For 14 crystals of three elements, the Fermi velocities given below were computed with Quantum ESPRESSO at the rev-vdW-DF2 level. The mean atomic mass listed in the table is derived from the composition rather than from the calculations.

| crystal | structure | mean atomic mass (u) | mean Fermi velocity (×10⁵ m/s) |
|---|---|---|---|
| ZnSnS2 | P4mm | 62 | 4.36 |
| ZnSnSe2 | P4mm | 86 | 5.05 |
| B2AsN | P-3m1 | 28 | 8.88 |
| GeSnTe2 | P4mm | 112 | 5.09 |
| FeCoTe2 | P-4m2 | 92 | 2.82 |
| Li2MgTl | Heusler | 61 | 10.04 |
| HgSbAs | R3m | 132 | 6.30 |
| In2PN | P-6m2 | 69 | 2.23 |
| CuSnO2 | Pm | 54 | 3.52 |
| CoBN2 | P-6m2 | 24 | 5.47 |
| LiGaTe2 | R3m | 83 | 5.73 |
| CsGaO2 | P4/mmm | 59 | 3.00 |
| ZnSnTe2 | P4mm | 110 | 5.96 |
| GaAuO2 | P4mm | 75 | 6.09 |

For the crystals listed, the mean atomic mass shows no evident dependence on the Fermi velocity. Substitution down a single group, as in ZnSnS2 4.36 ×10⁵ m/s, ZnSnSe2 5.05 ×10⁵ m/s, ZnSnTe2 5.96 ×10⁵ m/s, raises the Fermi velocity at each step.